The table lists the density of states near the Fermi level, density and mean nearest-neighbour distance of 12 crystals of space group R3m, calculated with PBEsol in SIESTA. Unlike the other columns, the mean atomic mass is taken from the formula.

```
crystal,mean atomic mass (u),DOS within 0.2 eV of the Fermi level (states/eV per atom),density (g/cm³),mean nearest-neighbour distance (Å)
In3Au2Sn,142.85,0.354,9.999,2.831
InSbSe3,94.70,0.445,6.294,2.811
Ga4SiPb,85.70,0.429,6.739,2.695
Li4GaAu2Pb,87.33,0.276,8.813,2.668
ZrAgS2,65.80,0.390,5.831,2.613
In4As3N,87.26,0.104,5.718,2.472
HfWSiC,100.61,0.417,11.899,2.282
GeSn5C4,71.42,0.321,6.378,2.253
ZrNbCN,52.54,0.325,7.560,2.238
TiNbCN,41.70,0.334,6.737,2.150
CrMoSiC,47.01,0.835,6.746,2.142
Ge3C,57.48,0.155,5.460,2.134
```

In3Au2Sn tops the table in mean nearest-neighbour distance with 2.831 Å, while Ge3C is at the bottom with 2.134 Å. A larger mean nearest-neighbour distance tends to go with a higher mean atomic mass.

Ga4SiPb goes against this: its mean nearest-neighbour distance is larger than that of HfWSiC (2.695 Å against 2.282 Å), yet its mean atomic mass is lower (85.70 u against 100.61 u). Similar mean nearest-neighbour distance does not mean similar mean atomic mass: In3Au2Sn and InSbSe3 have 2.831 Å and 2.811 Å, but 142.85 u and 94.70 u.